**Calculated basal-plane Drude plasma energy, lattice parameter c and density of states near the Fermi level for crystals of space group I4mm that contain gallium**

Below are 9 crystals of space group I4mm that contain gallium with their basal-plane Drude plasma energy, lattice parameter c and density of states near the Fermi level, all computed at the PBEsol level using the unnamed code.

| crystal | basal-plane Drude plasma energy (eV) | c (Å) | DOS within 0.2 eV of the Fermi level (states/eV per atom) |
|---|---|---|---|
| LaGa3Pt | 4.694 | 10.4580 | 0.454 |
| BaZn3Ga | 4.838 | 10.4777 | 0.599 |
| LaGa3Rh | 5.318 | 10.4584 | 0.598 |
| BaGa3Pt | 5.478 | 10.5965 | 0.487 |
| SrZn3Ga | 5.729 | 10.5359 | 0.436 |
| BaGa3Cu | 5.777 | 10.7118 | 0.419 |
| SrGa3Pt | 5.899 | 10.5786 | 0.412 |
| CaZn3Ga | 6.535 | 10.6222 | 0.384 |
| MgGa3Pt | 7.029 | 12.0712 | 0.334 |

Of all entries, BaZn3Ga has the highest density of states near the Fermi level, at 0.599 states/eV per atom, and MgGa3Pt the lowest, at 0.334 states/eV per atom. Broadly, a higher basal-plane Drude plasma energy goes with a lower density of states near the Fermi level in this set. LaGa3Rh runs against this trend: its basal-plane Drude plasma energy is higher than that of LaGa3Pt (5.318 eV against 4.694 eV), yet its density of states near the Fermi level, at 0.598 states/eV per atom, is higher than the 0.454 states/eV per atom of LaGa3Pt.